### Crystals of space group R3m: elastic constant C13, minimum optical phonon frequency and mean nearest-neighbour distance

The table lists the elastic constant C13, minimum optical phonon frequency and mean nearest-neighbour distance of 9 crystals of space group R3m, all calculated with PET-MAD-S 1.6 in UPET.

| crystal | C13 (GPa) | min. optical phonon at Γ (cm⁻¹) | mean nearest-neighbour distance (Å) |
|---|---|---|---|
| Ga4SbAsP4 | 30.11 | 20.53 | 2.3994 |
| Ge3SnPb4 | 28.01 | 20.86 | 2.7477 |
| Ga4InAs4N | 35.19 | 40.99 | 2.3165 |
| SiGe2Pb | 32.74 | 48.21 | 2.4912 |
| MgSnAsP | 29.60 | 51.06 | 2.5516 |
| HfNb4C2N3 | 207.41 | 83.56 | 2.2125 |
| Hf2Nb2C3N | 159.03 | 89.27 | 2.2447 |
| WMoB4 | 140.44 | 154.64 | 1.9397 |
| NbVSiC | 153.23 | 188.97 | 2.2188 |

The highest minimum optical phonon frequency belongs to NbVSiC (188.97 cm⁻¹) and the lowest to Ga4SbAsP4 (20.53 cm⁻¹). Sorting the table by minimum optical phonon frequency shows the mean nearest-neighbour distance decreasing for the most part. The tendency fails for MgSnAsP relative to Ga4SbAsP4: the minimum optical phonon frequency is higher for MgSnAsP (51.06 cm⁻¹, as against 20.53 cm⁻¹), whereas the mean nearest-neighbour distance is larger (2.5516 Å, as against 2.3994 Å). A mean minimum optical phonon frequency of 120.60 cm⁻¹ is found for the 3 crystals that contain niobium, and of 56.05 cm⁻¹ for the rest.